Minimum direct gap, formation energy and volume per atom for a set of crystals of two elements

Values of minimum direct gap, formation energy and volume per atom for 10 crystals of two elements are given below. They were calculated with VASP at the r2SCAN+D4 level. Mean atomic masses are given from the formula and are not calculation results.

```
crystal	minimum direct gap (eV)	formation energy (eV/atom)	volume per atom (Å³)	mean atomic mass (u)
CdS (NiAs type)	1.3	-0.721	20.404	72
CdS (wurtzite)	1.6	-0.830	25.186	72
SiO2 (P6_222)	6.5	-3.075	13.636	20
LiCl (zinc blende)	6.8	-2.112	20.157	21
Sb2Te3 (R-3m)	0.3	-0.135	33.020	125
LiCl (CsCl type)	5.8	-1.811	17.195	21
TeI2 (rutile)	1.0	-0.218	49.786	127
BiS2 (C2/m)	1.6	-0.427	24.093	91
SiO2 (P4_12_12)	6.4	-3.073	13.726	20
CdS (zinc blende)	1.6	-0.827	25.174	72
```

Crystals with a larger volume per atom mostly have a higher mean atomic mass as well. An exception: CdS (wurtzite) has a larger volume per atom than BiS2 (25.186 Å³ against 24.093 Å³), yet its mean atomic mass of 72 u is lower than the 91 u of BiS2. TeI2 has the largest volume per atom in the table, at 49.786 Å³. SiO2 (P6_222) has the smallest, at 13.636 Å³.